Crystals that contain silicon, with calculated longitudinal speed of sound, bulk modulus and mean nearest-neighbour distance

The table listed the longitudinal speed of sound, bulk modulus and mean nearest-neighbour distance of 7 crystals that contain silicon, calculated with SevenNet-0 in SevenNet 0.13.0. The mean atomic mass came from the formula alone and needed no calculation.

```
crystal	longitudinal speed of sound (km/s)	bulk modulus (GPa)	mean atomic mass (u)	mean nearest-neighbour distance (Å)
SiSn3 (P-4m2)	3.666	48.13	96.1	2.6977
SiGe7 (P-43m)	3.939	50.65	67.1	2.4527
NiPt3Si4 (P2_1/m)	4.357	160.83	94.5	2.3903
NbWSi2 (Pmc2_1)	5.403	201.01	83.2	2.5608
HfSiC2 (Cm)	5.905	182.38	57.6	1.9505
MoSiC2 (P-4m2)	6.683	187.60	37.0	1.9271
HfTiSiGeO8 (Imm2)	7.787	220.90	37.9	1.8663
```

The highest bulk modulus was calculated for HfTiSiGeO8, at 220.90 GPa, and the lowest bulk modulus for SiSn3, at 48.13 GPa. The crystals with the higher longitudinal speed of sound generally also had the higher bulk modulus. Not every crystal followed this tendency. HfSiC2, with a longitudinal speed of sound of 5.905 km/s, had a higher longitudinal speed of sound than NbWSi2 (5.403 km/s), yet its bulk modulus of 182.38 GPa was lower than the 201.01 GPa of NbWSi2.